### Sheets that contain zirconium: minimum direct gap, electron affinity and ionisation energy

This table brings together 7 sheets that contain zirconium and reports their minimum direct gap, electron affinity and ionisation energy, which we compute with HSE06@PBE in GPAW. Before these calculations, the crystal structures had been relaxed with PBE+D3(BJ).

| crystal | form | minimum direct gap (eV) | electron affinity (eV) | ionisation energy (eV) |
|---|---|---|---|---|
| ZrHf3S8 | single layer | 2.14 | 4.780 | 6.906 |
| ZrHfO4 | single layer | 6.60 | 2.633 | 9.063 |
| ZrSn3S8 | 2 layers | 2.11 | 5.475 | 7.221 |
| Zr3HfS8 | single layer | 2.08 | 4.866 | 6.945 |
| ZrCl2 | 3 layers | 2.08 | 2.672 | 4.069 |
| ZrHfS4 | 2 layers | 2.00 | 4.910 | 6.882 |
| ZrHfSe3S | single layer | 1.41 | 4.729 | 6.095 |

A larger minimum direct gap usually goes with a higher ionisation energy, although the trend is not strict. Compare ZrCl2 with ZrHfS4: the minimum direct gap of ZrCl2, 2.08 eV, exceeds that of ZrHfS4, 2.00 eV, yet the ionisation energy of ZrCl2, 4.069 eV, is lower than the 6.882 eV of ZrHfS4. Of all entries, ZrHfO4 shows the largest minimum direct gap (6.60 eV), while ZrHfSe3S shows the smallest (1.41 eV).